**Maximum shift of a host atom, outward shift of the neighbours and defect formation energy of point defects in crystals that contain chlorine**

For 8 point defects in crystals that contain chlorine, the maximum shift of a host atom, outward shift of the neighbours and defect formation energy were calculated with PBEsol using the unnamed plane-wave code, and the results are collected in the table below.

| crystal | crystal structure | defect | max. shift of a host atom (Å) | mean outward shift of neighbours (Å) | defect formation energy (eV) |
|---|---|---|---|---|---|
| NaScNCl | R3m | Sc-on-Na antisite, cell of 52 atoms | 0.2 | -0.1 | 0.28 |
| K2PtCl4 | P4/mmm | Cl vacancy, cell of 27 atoms | 0.2 | 0.0 | 3.02 |
| Cs2InAgBr3Cl3 | Fmm2 | Cl vacancy (4-fold site), cell of 29 atoms | 0.2 | 0.2 | 2.04 |
| PbCl2 | Pnma | Pb vacancy, cell of 23 atoms | 1.3 | -0.1 | 0.54 |
| Rb2WCl6 | Fm-3m | Rb vacancy, cell of 35 atoms | 0.0 | 0.0 | 2.76 |
| ThCs2Cl6 | P-3m1 | Cs vacancy, cell of 26 atoms | 0.1 | 0.1 | 5.67 |
| K2BrClO6 | R3m | K vacancy (site 1 of 2), cell of 69 atoms | 0.5 | 0.3 | 5.16 |
| Na6MnCl8 | Fm-3m | Na vacancy, cell of 29 atoms | 0.2 | 0.1 | 3.17 |

Crystals with a larger outward shift of the neighbours tend, on the whole, to have a higher defect formation energy as well. The Cl vacancy in Cs2InAgBr3Cl3 and the Cl vacancy in K2PtCl4 illustrate an exception: the outward shift of the neighbours of the Cl vacancy in Cs2InAgBr3Cl3 (0.2 Å) is larger than that of the Cl vacancy in K2PtCl4 (0.0 Å), but the defect formation energy of the Cl vacancy in Cs2InAgBr3Cl3 (2.04 eV) is lower than that of the Cl vacancy in K2PtCl4 (3.02 eV). Defect energies are given for neutral defects, with atoms exchanged with the pure elements.